### Ionisation energy, band gap and electron affinity of films that contain oxygen

Below are ionisation energy, band gap and electron affinity for 14 films that contain oxygen. They come from calculations with PBE, carried out in CP2K 2026.2. Structural relaxation was done beforehand with LDA.

\begin{tabular}{lrrrrr}
\hline
crystal & crystal structure & film & ionisation energy (eV) & band gap (eV) & electron affinity (eV) \\
\hline
NaNbO3(11-20) & R3c & 5.4 Å & 5.585 & 3.415 & 2.17 \\
TiO2(001) & I4\_1/amd & 14.2 Å & 6.116 & 1.462 & 4.65 \\
MgSnO3(0001) & R-3 & 9.3 Å & 5.965 & 3.264 & 2.70 \\
HfTiO4(100) & I-4m2 & 5.8 Å & 6.569 & 2.605 & 3.96 \\
ScZnAlO4(11-20) & R3m & 4.8 Å & 5.639 & 3.030 & 2.61 \\
ZrSiO4(110) & I4\_1/amd & 9.3 Å & 7.817 & 4.394 & 3.42 \\
AgTcO4(001) & I4\_1/a & 11.1 Å & 6.845 & 1.130 & 5.71 \\
TiSiO4(010) & Cmmm & 9.4 Å & 7.404 & 0.585 & 6.82 \\
TiZnMoO6(010) & Cm & 7.3 Å & 6.876 & 2.560 & 4.32 \\
RbScO2(11-20) & R-3m & 8.0 Å & 3.282 & 2.220 & 1.06 \\
SrTiO3(100) & I4/mcm & 5.4 Å & 5.534 & 3.277 & 2.26 \\
Ta2O5(010) & Cmmm & 6.5 Å & 5.537 & 2.057 & 3.48 \\
NbAlO4(010) & Cmmm & 9.7 Å & 7.171 & 1.422 & 5.75 \\
LaLuO3(100) & Pnma & 8.8 Å & 5.111 & 2.992 & 2.12 \\
\hline
\end{tabular}

The band gap is largest for ZrSiO4(110), with 4.394 eV, and smallest for TiSiO4(010), with 0.585 eV. There is a tendency for the electron affinity to go down as the band gap goes up, with some exceptions. The tendency does not hold for ZrSiO4(110) and RbScO2(11-20). Although ZrSiO4(110) has the larger band gap, 4.394 eV compared with 2.220 eV, its electron affinity of 3.42 eV is larger than the 1.06 eV of RbScO2(11-20).